Calculated band gap and surface energy for films with (111) faces that contain oxygen

Each row of the table is one of 7 films with (111) faces that contain oxygen. The columns hold band gap and surface energy. These were obtained from calculations with r2SCAN in VASP 6.6.1.

```
crystal       crystal structure    film  band gap (eV)  surface energy (J/m²)
Mg2Sc6O(111)              Fm-3m  15.6 Å            0.0                    1.3
CeO2(111)              fluorite   6.3 Å            2.1                    0.9
Sc6In2O(111)              Fm-3m  20.5 Å            0.0                    1.3
Ag2O(111)                 Pn-3m   5.6 Å            0.8                    0.7
Cu2O(111)                 Pn-3m   4.8 Å            0.9                    1.0
Pt3O4(111)                Pm-3n   8.1 Å            0.0                    1.7
Li2O(111)          antifluorite  10.5 Å            3.4                    0.6
```

The data show an inverse tendency. A higher surface energy generally comes with a smaller band gap. The tendency does not hold for every pair. For CeO2(111), the surface energy is higher than for Ag2O(111) (0.9 J/m² and 0.7 J/m²), but the band gap is larger (2.1 eV and 0.8 eV).